This table brings together 8 crystals of space group P-4m2 and reports their density and volume per atom, which we compute with PBE in VASP 6.6.1. The mean atomic mass does not come from the calculations but follows directly from the formula.

```
crystal   mean atomic mass (u)  density (g/cm³)  volume per atom (Å³)
ZnSb2C                   80.23            5.918                 22.51
Zr2Si2C                  50.13            5.455                 15.26
NbIn2S3                  69.79            5.446                 21.28
K2Hf3                   122.73            5.383                 37.86
AlInAs2                  72.91            4.593                 26.36
Mg5CdTe6                 83.29            3.979                 34.76
Si3Sn                    50.74            3.522                 23.92
Rb3LuBe2                 74.90            2.987                 41.64
```

ZnSb2C has the highest density in the table, 5.918 g/cm³, and Rb3LuBe2 the lowest, 2.987 g/cm³. On the whole, the density falls as the volume per atom rises: where the volume per atom is larger, the density is mostly lower. Compare K2Hf3 with Si3Sn: the volume per atom of K2Hf3, 37.86 Å³, exceeds that of Si3Sn, 23.92 Å³, yet the density of K2Hf3, 5.383 g/cm³, is higher than the 3.522 g/cm³ of Si3Sn. The mean atomic mass explains why K2Hf3 is denser than Si3Sn although its atoms take up more room: 122.73 u for K2Hf3, against 50.74 u for Si3Sn.